Point defects in crystals that contain molybdenum: calculated density of states near the Fermi level and defect formation energy

The following values of density of states near the Fermi level and defect formation energy for 17 point defects in crystals that contain molybdenum are calculated, not measured. The calculations used PBEsol as implemented in GPAW.

| crystal | crystal structure | defect | DOS within 0.4 eV of the Fermi level (states/eV per atom) | defect formation energy (eV) |
|---|---|---|---|---|
| ZrMoN2 | P-6m2 | Zr-on-Mo antisite, cell of 36 atoms | 0.3 | −2.80 |
| AlWMo2 | Heusler | Al-on-Mo antisite, cell of 32 atoms | 0.9 | −0.12 |
| TaW6Mo | R-3m | Mo-on-W antisite (next to 3 Mo, 1 Ta and 4 W), cell of 32 atoms | 0.4 | −0.01 |
| CrMoC2 | P6_3/mmc | Mo-on-Cr antisite, cell of 32 atoms | 0.4 | −0.01 |
| Hf3MoC4 | R-3m | C vacancy (next to 3 Hf and 3 Mo), cell of 31 atoms | 0.2 | 0.15 |
| Ti3Al8Mo | Imm2 | B interstitial, cell of 25 atoms | 0.5 | 0.52 |
| TaV4Mo | F-43m | V-on-Ta antisite, cell of 24 atoms | 0.7 | 0.71 |
| ZrMo2 | cubic Laves | B interstitial, cell of 25 atoms | 0.7 | 1.32 |
| AlMoB | Cmcm | Al vacancy, cell of 29 atoms | 0.2 | 1.42 |
| WMoSiC | P3m1 | Si vacancy, cell of 35 atoms | 0.5 | 1.67 |
| TaWMo2N4 | P3m1 | N vacancy (next to 1 Mo and 3 Ta), cell of 31 atoms | 0.6 | 1.85 |
| MoSiGe | I4mm | Si vacancy, cell of 26 atoms | 0.4 | 2.63 |
| W3MoSi7Ge | Cm | W vacancy (site 1 of 3), cell of 35 atoms | 0.2 | 2.95 |
| MoSi2 | I4/mmm | C interstitial, cell of 28 atoms | 0.2 | 4.31 |
| W2MoSi6 | Fmmm | Si-on-W antisite, cell of 27 atoms | 0.2 | 4.48 |
| TaWMo | I4mm | Ta vacancy, cell of 26 atoms | 0.6 | 5.11 |
| MoP | NiAs type | Mo-on-P antisite, +1% biaxial strain in the (0001) plane, cell of 36 atoms | 0.5 | 6.43 |

In this table there is no clear relation between the density of states near the Fermi level and the defect formation energy. The defect formation energy is highest for the Mo-on-P antisite in MoP, at 6.43 eV, and lowest for the Zr-on-Mo antisite in ZrMoN2, at −2.80 eV.

All defects are taken as neutral. Their energies refer to exchange of atoms with the pure elements.